### Calculated volume per atom, density and band gap for crystals of space group P6_3/mmc that contain oxygen

The following table covers 10 crystals of space group P6_3/mmc that contain oxygen and gives their volume per atom, density and band gap as calculated with PBEsol in VASP. The band gaps here come from PBEsol, which usually gives values smaller than measured ones.

| crystal | volume per atom (Å³) | density (g/cm³) | band gap (eV) |
|---|---|---|---|
| CsAsO2 | 16.445 | 6.05 | 0.0 |
| VCuO2 | 9.930 | 6.12 | 0.0 |
| Ba3Ta2SnO9 | 16.138 | 7.11 | 2.1 |
| K2CO3 | 16.341 | 2.34 | 3.4 |
| LiAlO2 | 9.779 | 2.80 | 3.9 |
| NiAgO2 | 11.096 | 7.43 | 0.0 |
| YVO3 | 12.227 | 5.10 | 0.0 |
| LiGaO2 | 10.835 | 4.16 | 2.7 |
| CO2 | 10.487 | 2.32 | 3.9 |
| LiInO2 | 13.499 | 4.73 | 1.9 |

The band gap and the density mostly move in opposite directions across the table. Compare Ba3Ta2SnO9 and YVO3. The band gap of Ba3Ta2SnO9 is larger, 2.1 eV against 0.0 eV, yet its density of 7.11 g/cm³ is higher than the 5.10 g/cm³ of YVO3.

Moving one element down its group, the band gap falls at each step: LiAlO2 3.9 eV, LiGaO2 2.7 eV, LiInO2 1.9 eV. For the 3 crystals that contain lithium, the band gap averages 2.8 eV. The rest average 1.3 eV.